## Values of minimum direct gaps for crystals that contain aluminium

The following 14 crystals that contain aluminium are shown with minimum direct gaps. The calculations used r2SCAN0 and were run in VASP 6.6.1. The geometries come from an earlier relaxation with PBEsol. Unlike the other values, the mean atomic mass follows directly from the formula. Calculations of this kind do not show whether all of these crystals can be made. Some exist only on paper.

```json
[
  {"crystal": "LaLuAl2O6", "structure": "R32", "mean atomic mass (u)": 46, "minimum direct gap (eV)": 7.881},
  {"crystal": "AlInAsP", "structure": "Pmm2", "mean atomic mass (u)": 62, "minimum direct gap (eV)": 2.515},
  {"crystal": "AlBAs2", "structure": "P-4m2", "mean atomic mass (u)": 47, "minimum direct gap (eV)": 2.230},
  {"crystal": "ScAlO3", "structure": "R32", "mean atomic mass (u)": 24, "minimum direct gap (eV)": 7.647},
  {"crystal": "TaAlO4", "structure": "P-4m2", "mean atomic mass (u)": 45, "minimum direct gap (eV)": 5.651},
  {"crystal": "ScAl3N4", "structure": "Pm-3m", "mean atomic mass (u)": 23, "minimum direct gap (eV)": 4.525},
  {"crystal": "Al6Sb2AsP3", "structure": "Pm", "mean atomic mass (u)": 48, "minimum direct gap (eV)": 2.223},
  {"crystal": "KTi2AlO6", "structure": "Amm2", "mean atomic mass (u)": 26, "minimum direct gap (eV)": 5.926},
  {"crystal": "TaAlO4", "structure": "Cmmm", "mean atomic mass (u)": 45, "minimum direct gap (eV)": 4.511},
  {"crystal": "ScAlFe2O6", "structure": "R3", "mean atomic mass (u)": 28, "minimum direct gap (eV)": 5.207},
  {"crystal": "LaAlO3", "structure": "R-3c", "mean atomic mass (u)": 43, "minimum direct gap (eV)": 6.713},
  {"crystal": "AlInBiAs", "structure": "Pmm2", "mean atomic mass (u)": 106, "minimum direct gap (eV)": 0.395},
  {"crystal": "InAlSb2", "structure": "P-4m2", "mean atomic mass (u)": 96, "minimum direct gap (eV)": 2.207},
  {"crystal": "AlBN2", "structure": "P-4m2", "mean atomic mass (u)": 16, "minimum direct gap (eV)": 5.501}
]
```

Most pairs of crystals follow one pattern. The one with the larger minimum direct gap has the lower mean atomic mass. LaLuAl2O6 and ScAl3N4 go against this. The minimum direct gap of LaLuAl2O6 is larger, 7.881 eV against 4.525 eV. Yet its mean atomic mass is higher, 46 u against 23 u. Al6Sb2AsP3 and InAlSb2 have nearly the same minimum direct gap, 2.223 eV and 2.207 eV. Their mean atomic mass differs clearly, 48 u against 96 u. The mean minimum direct gap is 1.841 eV for the 4 crystals that contain arsenic and 5.577 eV for the rest.